We calculated the band gaps of 6 crystals with the cubic perovskite structure with OFR2, using VASP. The results are collected in the table. The mean atomic mass is given by the formula of each crystal and was not computed.

\begin{tabular}{lrr}
\hline
crystal & band gap (eV) & mean atomic mass (u) \\
\hline
NiBiO3 & 0.00 & 63.13 \\
BaRuO3 & 0.00 & 57.28 \\
BaNbO3 & 0.00 & 55.65 \\
SrTiO3 & 1.96 & 36.70 \\
BaZrO3 & 3.28 & 55.31 \\
KMgF3 & 7.47 & 24.08 \\
\hline
\end{tabular}

Crystals with a larger band gap mostly have a lower mean atomic mass. Compare BaZrO3 with SrTiO3. The band gap of BaZrO3 is larger (3.28 eV against 1.96 eV), while its mean atomic mass is higher (55.31 u against 36.70 u), contrary to the tendency.